### Maximum shift of a host atom, defect formation energy and outward shift of the neighbours of point defects in crystals that contain gallium

The table lists maximum shift of a host atom, defect formation energy and outward shift of the neighbours for 12 point defects in crystals that contain gallium, calculated with PET-MAD-S 1.6 in UPET 0.3.1.

```
crystal       crystal structure                                              defect  max. shift of a host atom (Å)  defect formation energy (eV)  mean outward shift of neighbours (Å)
GaAlSb2                      Pm          Al vacancy (site 1 of 3), cell of 23 atoms                           0.27                           2.7                                  −0.2
AlGa3Bi2As2                P3m1          Ga vacancy (site 2 of 3), cell of 31 atoms                           0.40                           2.0                                  −0.2
AlGaIn2O6                    Cm   Al-on-In antisite (6-fold site), cell of 30 atoms                           0.25                          −3.3                                  −0.1
Ga3InAs2P2                   Pm  Ga-on-In antisite (next to 4 As), cell of 32 atoms                           0.15                          −0.3                                  −0.1
Ga2SbAs                     R3m                 As-on-Sb antisite, cell of 28 atoms                           0.13                          −0.5                                  −0.1
Ga2AsP                      R3m           P vacancy (site 1 of 2), cell of 31 atoms                           0.41                           3.7                                  −0.1
AlGa2SbAs2                 P3m1  Al-on-As antisite (next to 4 Ga), cell of 24 atoms                           0.05                           2.3                                   0.0
Zr2GaBiTe2                P-4m2                        Ga vacancy, cell of 23 atoms                           0.15                           0.1                                   0.0
Al5GaSb6                     Pm   Ga-on-Al antisite (site 3 of 5), cell of 24 atoms                           0.01                           0.1                                   0.0
GaNi                  CsCl type                        Ga vacancy, cell of 31 atoms                           0.08                           1.3                                   0.0
Al2Ga2PN3                  P3m1   Ga-on-Al antisite (next to 1 N), cell of 32 atoms                           0.03                           0.8                                   0.0
Al5Ga2Sb2As5                R3m   Sb-on-As antisite (site 5 of 5), cell of 42 atoms                           0.15                           0.7                                   0.1
```

A larger outward shift of the neighbours generally goes with a smaller maximum shift of a host atom here, though not in every case. The tendency fails for the Sb-on-As antisite in Al5Ga2Sb2As5 compared with the Al-on-As antisite in AlGa2SbAs2. Its outward shift of the neighbours is larger (0.1 Å against 0.0 Å), but its maximum shift of a host atom is larger (0.15 Å against 0.05 Å). The same deviation occurs for the P vacancy in Ga2AsP and the Al vacancy in GaAlSb2. With −0.1 Å against −0.2 Å, the P vacancy in Ga2AsP has the larger outward shift of the neighbours, yet its maximum shift of a host atom of 0.41 Å is larger than the 0.27 Å of the Al vacancy in GaAlSb2. No crystal in the table exceeds the P vacancy in Ga2AsP in maximum shift of a host atom (0.41 Å), and none falls below the Ga-on-Al antisite in Al5GaSb6 (0.01 Å). The defects are neutral, and their energies are for atoms exchanged with the pure elements.